### Exercise on films with (11-20) faces: surface energy and work function

We start from 7 films with (11-20) faces. For each of them the table gives the surface energy and work function, calculated at the LDA level with GPAW 26.7.0.

```
crystal	crystal structure	film	surface energy (J/m²)	work function (eV)
TaMoC2(11-20)	P-6m2	8.8 Å	3.46	4.35
SiC(11-20)	R-3m	7.7 Å	2.77	5.06
ZnGaNiBi(11-20)	P3m1	8.1 Å	0.87	4.51
ZrB2(11-20)	P6/mmm	7.8 Å	3.99	4.17
V2CO(11-20)	R-3m	5.8 Å	2.77	4.18
GaBSbAs(11-20)	R3m	5.7 Å	0.96	5.17
TaNbC2(11-20)	P-6m2	7.5 Å	2.90	4.10
```

No crystal in the table exceeds GaBSbAs(11-20) in work function (5.17 eV), and none falls below TaNbC2(11-20) (4.10 eV). Crystals with a larger work function mostly have a lower surface energy, although this is a tendency rather than a strict rule. Compare TaMoC2(11-20) with V2CO(11-20). Although TaMoC2(11-20) has the larger work function of the two (4.35 eV against 4.18 eV), its surface energy of 3.46 J/m² is higher than the 2.77 J/m² of V2CO(11-20).